Films that contain titanium and their calculated work function and density of states near the Fermi level

Each of the 8 films that contain titanium in the table was calculated with r2SCAN using GPAW, and the columns give their work function and density of states near the Fermi level. These calculations start from structures relaxed with PBEsol, not with the method used for the properties themselves.

| crystal | crystal structure | film | work function (eV) | DOS within 0.2 eV of the Fermi level (states/eV per atom) |
|---|---|---|---|---|
| TiCo(110) | – | 8 Å, Ti at the surface | 4.197 | 0.8 |
| Hf3Ti2Nb4(100) | – | 7 Å, Nb at the surface | 4.604 | 1.4 |
| LiTiO2(001) | – | 8 Å, Ti at the surface | 2.206 | 0.2 |
| ZrTiSi2(100) | – | 7 Å, Zr at the surface | 3.491 | 0.5 |
| TiGaN2(001) | – | 8 Å, Ti at the surface | 2.147 | 0.4 |
| TiN(001) | rock salt | 16.8 Å | 2.747 | 0.4 |
| TiTa(0001) | – | 9 Å, Ta at the surface | 5.038 | 1.7 |
| TiTa2C3(10-10) | P-3m1 | 10.8 Å | 4.336 | 0.3 |

There is a general tendency in the table for the work function to be larger when the density of states near the Fermi level is higher. ZrTiSi2(100) and TiTa2C3(10-10) go against this trend. ZrTiSi2(100) has the higher density of states near the Fermi level of the two (0.5 states/eV per atom against 0.3 states/eV per atom), yet its work function, 3.491 eV, is smaller than that of TiTa2C3(10-10), 4.336 eV.